## Results of a calculation of band gap and maximum atomic spin moment for crystals of three elements

In a series of VASP calculations with HSE03, the band gap and maximum atomic spin moment were determined for 9 crystals of three elements, and the table summarizes the outcome. As a preliminary step, the crystal structures had been relaxed with PBE, and these structures were then used unchanged. Unlike the other columns, the mean atomic mass was not calculated but derived from the formula of each crystal.

```
crystal                     band gap (eV)  max. spin moment of an atom (μB)  mean atomic mass (u)
TiIn3O6 (R3)                         0.00                             0.428                  48.8
TiInAs2 (P3m1)                       0.00                             0.904                  78.1
SrRuO3 (cubic perovskite)            0.00                             1.378                  47.3
BaRuO3 (cubic perovskite)            0.00                             1.583                  57.3
LaFeSe3 (cubic perovskite)           0.00                             3.761                  86.3
LaFeS3 (cubic perovskite)            0.00                             3.806                  58.2
Li2CrTe2 (P-4m2)                     0.00                             3.961                  64.2
Al2FeF9 (P-3m1)                      4.92                             4.398                  23.4
MnCdTe2 (P3m1)                       1.39                             4.520                 105.6
```

At the upper end of the maximum atomic spin moment values stands MnCdTe2 with 4.520 μB, and at the lower end stands TiIn3O6 with 0.428 μB. On the whole, the maximum atomic spin moment is larger where the band gap is larger, even if not every pair of crystals follows this pattern. An exception to the trend appears when Al2FeF9 is compared with MnCdTe2. The band gap of Al2FeF9, 4.92 eV, is larger than that of MnCdTe2, 1.39 eV, and still its maximum atomic spin moment is smaller, 4.398 μB against 4.520 μB. The mean maximum atomic spin moment amounts to 1.130 μB among the 3 crystals that contain oxygen and to 3.558 μB among the remaining ones.